Density, formation energy and lattice parameter a of crystals of space group Fd-3m that contain silicon

This table covers 6 crystals of space group Fd-3m that contain silicon. The columns give density, formation energy and lattice parameter a, calculated with SevenNet-0 using SevenNet.

| crystal | density (g/cm³) | formation energy (eV/atom) | a (Å) |
|---|---|---|---|
| Y2Si2O7 | 5.0 | −3.0880 | 9.70 |
| SiO2 | 1.9 | −2.8342 | 7.46 |
| Si2Sb2O7 | 5.8 | −1.8133 | 9.83 |
| Si3N4 | 3.9 | −0.9777 | 7.79 |
| CoNiSi4 | 4.9 | −0.4386 | 10.80 |
| Si3Sb4 | 5.1 | 0.3378 | 11.40 |

Si3Sb4 has the largest lattice parameter a in the table, at 11.40 Å. SiO2 has the smallest, at 7.46 Å. Where the lattice parameter a is larger, the formation energy is usually higher too. The tendency does not hold for Y2Si2O7 and SiO2. Y2Si2O7 has a larger lattice parameter a (9.70 Å vs. 7.46 Å). Its formation energy is nonetheless lower (−3.0880 eV/atom vs. −2.8342 eV/atom).